### Comparison of crystals of space group R3m by calculated effective hole mass and minimum direct gap

For 7 crystals of space group R3m, the effective hole mass and minimum direct gap were calculated with r2SCAN+D3(BJ)-ATM using the unnamed plane-wave code, and the results are given in the table. The crystal structures had previously been relaxed with r2SCAN. Unlike the other quantities, the mean atomic mass was not calculated but derived from the formula.

| crystal | hole mass (mₑ) | mean atomic mass (u) | minimum direct gap (eV) |
|---|---|---|---|
| ZrHf2SnO8 | 0.9 | 57.91 | 3.609 |
| AlGa4As5 | 0.1 | 68.05 | 1.128 |
| Al2In3P5 | 0.3 | 55.33 | 1.683 |
| Zn5Cd2Te7 | 0.3 | 103.21 | 1.353 |
| Zn5Cd2Se7 | 0.4 | 78.89 | 1.321 |
| Zn5Cd2S7 | 0.6 | 55.44 | 1.964 |
| ZrHf2GeO8 | 1.1 | 54.07 | 2.807 |

A broad positive relation between effective hole mass and minimum direct gap is seen: the crystals with a larger effective hole mass mostly show a larger minimum direct gap. An exception to this tendency is provided by Zn5Cd2Se7 and Al2In3P5: Zn5Cd2Se7 has the larger effective hole mass of the two (0.4 mₑ against 0.3 mₑ), yet its minimum direct gap (1.321 eV) is smaller than that of Al2In3P5 (1.683 eV).

Values of the minimum direct gap range from 1.128 eV for AlGa4As5 to 3.609 eV for ZrHf2SnO8. For the remaining crystals the mean minimum direct gap is 2.307 eV, whereas for the 3 crystals that contain cadmium it is 1.546 eV.